This table gives the work function and density of states near the Fermi level of 8 films with (10-10) faces. The values are results of calculations with PBEsol in VASP. The geometries were not relaxed with the same method. They had been relaxed with PBE in advance.

\begin{tabular}{lrrrr}
\hline
crystal & crystal structure & film & work function (eV) & DOS within 0.2 eV of the Fermi level (states/eV per atom) \\
\hline
Sc2VN3(10-10) & P-3m1 & 13.3 Å & 2.99 & 0.404 \\
Nb2C(10-10) & CdI2 type & 10.8 Å & 3.29 & 0.708 \\
ZrN(10-10) & – & 8 Å, Zr at the surface & 3.44 & 0.388 \\
Ti(10-10) & P6/mmm & 18.5 Å & 3.53 & 1.161 \\
TiAl(10-10) & P-3m1 & 7.7 Å & 4.02 & 1.107 \\
HfTi2N3(10-10) & P-3m1 & 10.7 Å & 4.09 & 0.466 \\
Al5Mo(10-10) & P6\_322 & 12.8 Å & 4.11 & 0.357 \\
SiC(10-10) & NiAs type & 9.9 Å & 6.06 & 0.418 \\
\hline
\end{tabular}

Of all entries, SiC(10-10) has the largest work function (6.06 eV). At the other end stands Sc2VN3(10-10), with 2.99 eV. For these crystals, the density of states near the Fermi level and the work function appear to be unrelated.